Crystals of space group I4/mmm: volume per atom and density

Here we collect the volume per atom and density of 7 crystals of space group I4/mmm. The values come from calculations with PBE, run in the unnamed code. Unlike the other columns, the mean atomic mass is not computed. It is fixed by the formula.

| crystal | volume per atom (Å³) | mean atomic mass (u) | density (g/cm³) |
|---|---|---|---|
| BiF2 | 16.9 | 82 | 8.11 |
| La3O2 | 42.4 | 90 | 3.52 |
| Ta5N | 16.0 | 153 | 15.90 |
| BiTe | 34.4 | 168 | 8.12 |
| Mg5Te | 28.1 | 42 | 2.46 |
| W2MoGe6 | 15.4 | 100 | 10.76 |
| Ta2W3 | 16.8 | 183 | 18.01 |

The density is highest for Ta2W3, at 18.01 g/cm³. It is lowest for Mg5Te, at 2.46 g/cm³. The mean atomic mass tends to follow the density. When the density is higher, the mean atomic mass is mostly higher. BiF2 and La3O2 break the pattern. The density is 8.11 g/cm³ for BiF2 and 3.52 g/cm³ for La3O2. The mean atomic mass is 82 u for BiF2 and 90 u for La3O2, so that of BiF2 is lower. The atoms of La3O2 are heavier than those of BiF2. They also take up more room, 42.4 Å³ per atom against 16.9 Å³. This is why La3O2 is still the less dense crystal. Compare BiF2 and BiTe. Their density is almost equal, at 8.11 g/cm³ and 8.12 g/cm³. Their mean atomic mass differs, at 82 u and 168 u.

Measured volumes are usually slightly smaller than those from PBE. Densities from PBE are thus slightly too low.